Calculated mean nearest-neighbour distance and density for crystals that contain lanthanum

The chgnet package was used with CHGNet 0.3.0 to calculate mean nearest-neighbour distance and density. The calculations cover 8 crystals that contain lanthanum. The table below gives the results. The mean atomic mass is fixed by the composition. The calculations play no part in it.

| crystal | mean atomic mass (u) | mean nearest-neighbour distance (Å) | density (g/cm³) |
|---|---|---|---|
| La2YAlO6 (R-3) | 49.0 | 2.0680 | 6.1 |
| LaGaO3 (R-3c) | 51.3 | 2.0854 | 7.0 |
| LaTiNO2 (Imma) | 46.6 | 2.0876 | 6.2 |
| LaTaN2F2 (Cmc2_1) | 64.3 | 2.0993 | 7.0 |
| La4Ni3O8 (I4/mmm) | 57.3 | 2.1784 | 6.9 |
| La2CoSnO6 (Fm-3m) | 55.1 | 2.1787 | 7.0 |
| Ba2LaIrO6 (R-3) | 70.2 | 2.2064 | 7.2 |
| LaFePO (P4/nmm) | 60.4 | 2.2985 | 6.0 |

As a rule, the mean nearest-neighbour distance is larger in crystals whose mean atomic mass is higher. The tendency does not hold for every pair. For LaTaN2F2, the mean atomic mass is higher than for La2CoSnO6 (64.3 u and 55.1 u), but the mean nearest-neighbour distance is smaller (2.0993 Å and 2.1787 Å). The mean nearest-neighbour distance ranges from 2.0680 Å for La2YAlO6 to 2.2985 Å for LaFePO.